### Calculated effective hole mass and effective electron mass across crystals that contain iodine

Covered here: 9 crystals that contain iodine, each with its effective hole mass and effective electron mass as calculated by r2SCAN in GPAW.

\begin{tabular}{lrrr}
\hline
crystal & structure & hole mass (mₑ) & electron mass (mₑ) \\
\hline
CsSnIBr2 & P4/mmm & 0.1 & 0.08 \\
CsPbICl2 & P4/mmm & 0.2 & 0.19 \\
CuI & zinc blende & 0.5 & 0.18 \\
Cu2HgI4 & I-42m & 0.5 & 0.25 \\
SrI2 & fluorite & 0.6 & 0.52 \\
LiBiI4 & Imma & 0.8 & 0.39 \\
RbI & CsCl type & 0.9 & 0.30 \\
AgHgSI & Pmma & 1.2 & 0.26 \\
CsKI2 & P-3m1 & 1.2 & 0.36 \\
\hline
\end{tabular}

In general, a larger effective electron mass goes with a larger effective hole mass in this table. SrI2 and AgHgSI run against this tendency: SrI2 has the larger effective electron mass of the two (0.52 mₑ against 0.26 mₑ), yet its effective hole mass is smaller (0.6 mₑ against 1.2 mₑ).